Values of band gaps for 12 crystals that contain sulfur are given below. They were computed with VASP using PBE0. All structures had been relaxed beforehand using PBEsol. The mean atomic mass is not a calculated result. It follows from the chemical formula.

```
crystal      structure  mean atomic mass (u)  band gap (eV)
CdPb2SeS2        P-3m1                 111.7           1.78
Zn3HgTe2SeS       P3m1                  95.4           0.88
Zn2Cd2SeS3        P3m1                  66.3           3.02
Ga2Ag2SeS3          P1                  66.3           0.00
BaCu2S2         I4/mmm                  65.7           2.01
Sr4SeS3          Pm-3m                  65.7           3.98
BaCuSF          P4/nmm                  63.0           3.47
TaCu3S4          P-43m                  62.5           3.71
MgZnCd2S4         P3m1                  55.3           3.41
ZnGa2S4           Aem2                  47.6           3.89
Mg2SeS          P4/mmm                  39.9           3.81
MgS             P6_3mc                  28.2           5.28
```

Band gap: maximum 5.28 eV for MgS, minimum 0.00 eV for Ga2Ag2SeS3. Crystals with a higher mean atomic mass tend to have a smaller band gap. Sr4SeS3 and MgZnCd2S4 do not follow this tendency. The mean atomic mass of Sr4SeS3 is higher (65.7 u vs. 55.3 u), yet its band gap is larger than that of MgZnCd2S4 (3.98 eV vs. 3.41 eV). The 3 crystals that contain magnesium have a mean band gap of 4.17 eV. For the others, the mean is 2.53 eV.